Crystals of space group Cc that contain phosphorus: lattice parameter c and volume per atom

For 9 crystals of space group Cc that contain phosphorus, the lattice parameter c and volume per atom were calculated with GFN1-xTB, using tblite 0.8.0. The results are collected in the table that follows.

| crystal | c (Å) | volume per atom (Å³) |
|---|---|---|
| In4AsP3 | 8.1679 | 26.94 |
| In3AsP2 | 7.3503 | 27.02 |
| Ga2InAsP2 | 7.0185 | 23.64 |
| Ga3As2P | 7.0134 | 23.47 |
| AlGaInP3 | 6.9867 | 23.06 |
| Al2GaP3 | 6.8400 | 21.75 |
| Al3GaP4 | 6.8307 | 21.67 |
| Al3As2P | 6.8091 | 21.49 |
| Al2AsP | 6.8062 | 21.44 |

- Read row by row, the table suggests that the volume per atom mostly follows the lattice parameter c upward.
- One departure from the rule concerns In4AsP3 and In3AsP2. Although In4AsP3 has the larger lattice parameter c (8.1679 Å, compared with 7.3503 Å), its volume per atom of 26.94 Å³ is smaller than the 27.02 Å³ of In3AsP2.
- The largest lattice parameter c in the table belongs to In4AsP3 (8.1679 Å), the smallest to Al2AsP (6.8062 Å).
- For the 5 members of the table that contain aluminium, the mean lattice parameter c comes to 6.8545 Å. The other crystals reach a mean of 7.3875 Å.